Crystals of space group Ama2 that contain sulfur and their volume per atom and lattice parameter b

The table holds 12 crystals of space group Ama2 that contain sulfur. It lists their volume per atom and lattice parameter b. VASP was used to compute these with PBEsol. The mean atomic mass is a property of the formula. The calculations do not produce it.

| crystal | mean atomic mass (u) | volume per atom (Å³) | b (Å) |
|---|---|---|---|
| Sr2SnS4 | 60.31 | 26.24 | 10.25 |
| CdAg2SnS4 | 71.89 | 23.81 | 8.17 |
| MgAg2SnS4 | 60.87 | 23.25 | 8.09 |
| Ga2HgS4 | 66.90 | 22.35 | 7.72 |
| In2CuAgS4 | 66.16 | 22.34 | 7.91 |
| MgAg2GeS4 | 55.11 | 21.78 | 7.97 |
| Mg2AlAgS4 | 38.96 | 21.67 | 7.83 |
| ZnGa2S4 | 47.58 | 20.41 | 7.42 |
| Zn2GaAgS4 | 54.57 | 20.19 | 7.67 |
| Cu2HgGeS4 | 66.07 | 19.84 | 7.55 |
| Cu2ZnSnS4 | 54.93 | 19.55 | 7.69 |
| GaCuS2 | 49.35 | 18.37 | 7.46 |

Crystals with a larger lattice parameter b mostly have a larger volume per atom as well. This is a tendency, not a strict rule. Cu2ZnSnS4 and ZnGa2S4 go against this tendency. Cu2ZnSnS4 has the larger lattice parameter b, 7.69 Å against 7.42 Å. Yet its volume per atom is smaller, 19.55 Å³ against 20.41 Å³.

MgAg2GeS4 and Ga2HgS4 likewise go against the tendency. The lattice parameter b of MgAg2GeS4 (7.97 Å) is larger than that of Ga2HgS4 (7.72 Å). Even so, the volume per atom of MgAg2GeS4 (21.78 Å³) is smaller than that of Ga2HgS4 (22.35 Å³). The lattice parameter b ranges from 7.42 Å to 10.25 Å. The low end is ZnGa2S4. The high end is Sr2SnS4. Among the crystals here, 4 contain tin. For these, the lattice parameter b averages 8.55 Å. For all others it averages 7.69 Å.